**Results for the volume per atom, formation energy and density of crystals that contain nickel**

Calculations with MACE-MPA-0 in MACE 0.3.16 gave the volume per atom, formation energy and density for 16 crystals that contain nickel, which are tabulated below. The mean atomic mass was not a result of the calculations but followed from the chemical formula.

| crystal | structure | volume per atom (Å³) | formation energy (eV/atom) | density (g/cm³) | mean atomic mass (u) |
|---|---|---|---|---|---|
| Y3Al3Ni2Pd | P-6 | 19.1 | -0.7026 | 5.5 | 63 |
| ZrHfNi8As4 | Cmmm | 13.5 | -0.5259 | 9.1 | 74 |
| Ni2P | P-62m | 11.1 | -0.4928 | 7.4 | 49 |
| YNi | Pnma | 20.3 | -0.4316 | 6.0 | 74 |
| TiNi2WSi4 | P2/m | 13.2 | -0.3525 | 7.3 | 58 |
| Co2NiPtGe4 | Pm | 14.2 | -0.3115 | 9.7 | 83 |
| AlCoNi6 | P4/mmm | 11.1 | -0.2011 | 8.2 | 55 |
| NiSi2 | CdI2 type | 12.8 | -0.1037 | 5.0 | 38 |
| NiCuPt | P3m1 | 13.1 | -0.0294 | 13.4 | 106 |
| FeCo3Ni3Pd | P4mm | 11.7 | 0.0176 | 9.1 | 64 |
| NiWGe | P4/nmm | 13.4 | 0.0189 | 13.0 | 105 |
| CoNi3Rh | Imm2 | 11.8 | 0.0328 | 9.5 | 68 |
| In2Ni3Ag | P6/mmm | 17.3 | 0.0339 | 8.2 | 86 |
| NiAgRh6 | P-6m2 | 14.2 | 0.1919 | 11.5 | 98 |
| Cr3Fe3Ni2P2 | P-4m2 | 13.5 | 0.2244 | 6.2 | 50 |
| NiAg2PtMo4 | Pmm2 | 15.4 | 0.2306 | 11.5 | 107 |

Across the table, the mean atomic mass and the density mostly increased together. One deviation concerned YNi and AlCoNi6. Although YNi had the higher mean atomic mass, with 74 u against 55 u, its density (6.0 g/cm³) was lower than that of AlCoNi6 (8.2 g/cm³).

Despite heavier atoms, YNi was less dense than AlCoNi6. This was explained by the larger volume per atom of YNi, 20.3 Å³ compared with 11.1 Å³, as density is mean atomic mass over volume per atom. For the 3 crystals that contain platinum, the mean density came to 11.5 g/cm³. For the remaining crystals it came to 8.2 g/cm³.